## Density and density of states near the Fermi level calculated for crystals that contain silver

The table lists the density and density of states near the Fermi level of 18 crystals that contain silver, as calculated with LDA in CP2K 2026.2.

| crystal | structure | density (g/cm³) | DOS within 0.2 eV of the Fermi level (states/eV per atom) |
|---|---|---|---|
| MgAgSb | half-Heusler | 6.274 | 0.18 |
| InAgSe2 | P3m1 | 5.867 | 0.19 |
| NiCu2Ag3Sb2 | R3m | 9.732 | 0.24 |
| Al5CuAg4 | P-6m2 | 6.855 | 0.25 |
| CuAg2Sn | Pm | 10.038 | 0.27 |
| GaAg3 | P-3m1 | 10.089 | 0.27 |
| InAg3 | P-3m1 | 10.255 | 0.29 |
| ZnAg | WC type | 9.589 | 0.29 |
| AlCuAg | P3m1 | 7.746 | 0.29 |
| Ga4Ag | P-6m2 | 7.557 | 0.32 |
| Al2NiCu4Ag | Pm | 8.085 | 0.34 |
| GaAgSeS | R3m | 6.116 | 0.34 |
| Al3Ag | Cmmm | 4.955 | 0.35 |
| AgS | C2/c | 6.402 | 0.38 |
| AgSn | P-3m1 | 8.949 | 0.42 |
| NiAg2Sn | Pm | 10.251 | 0.43 |
| Al3Co2Ag | P2/m | 6.709 | 0.53 |
| InNi2Ag | Heusler | 10.300 | 0.57 |

Of all entries, the density is highest for InNi2Ag (10.300 g/cm³) and lowest for Al3Ag (4.955 g/cm³). No clear relation between the density and the density of states near the Fermi level is apparent in this table. Averaged over the 3 crystals that contain tin, the density is 9.746 g/cm³. For the other crystals the average is 7.769 g/cm³.